## Results for films that contain tin: electron affinity, surface energy relative to the bulk and H2 and band gap

Calculations with r2SCAN in the unnamed code gave the electron affinity, surface energy relative to the bulk and H2 and band gap of the 9 films that contain tin shown below.

```
crystal          crystal structure              film  electron affinity (eV)  surface energy against bulk and H2 (J/m²)  band gap (eV)
GeSn3(11-20)                  P3m1   6.8 Å, H-capped                    3.41                                       0.41          1.698
Ge2Sn(11-20)                  P3m1   8.5 Å, H-capped                    3.59                                       0.35          0.996
Si3Sn(010)                    Fmm2  19.3 Å, H-capped                    3.80                                       0.32          0.598
SiGe2Sn(100)                Pmn2_1   4.1 Å, H-capped                    2.92                                       0.29          2.174
Ge3Sn(10-10)                 P-3m1   3.6 Å, H-capped                    3.48                                       0.28          1.383
SiGe3Sn2(11-20)               P3m1   8.4 Å, H-capped                    3.45                                       0.27          1.192
Si2GeSn(11-20)                P3m1   4.1 Å, H-capped                    2.53                                       0.21          3.081
Si2Sn(100)                    Imma   8.1 Å, H-capped                    3.70                                       0.12          0.924
Ge2SnC3(010)                  Imm2   5.0 Å, H-capped                    1.65                                      -0.27          2.896
```

- Crystals with a larger electron affinity tend to have a smaller band gap.
- Compare Ge3Sn(10-10) and SiGe3Sn2(11-20). The electron affinity is larger for Ge3Sn(10-10) (3.48 eV) than for SiGe3Sn2(11-20) (3.45 eV), while the band gap is larger for Ge3Sn(10-10) (1.383 eV) than for SiGe3Sn2(11-20) (1.192 eV).
- No crystal in the table exceeds the band gap of Si2GeSn(11-20), which is 3.081 eV. None falls below that of Si3Sn(010), which is 0.598 eV.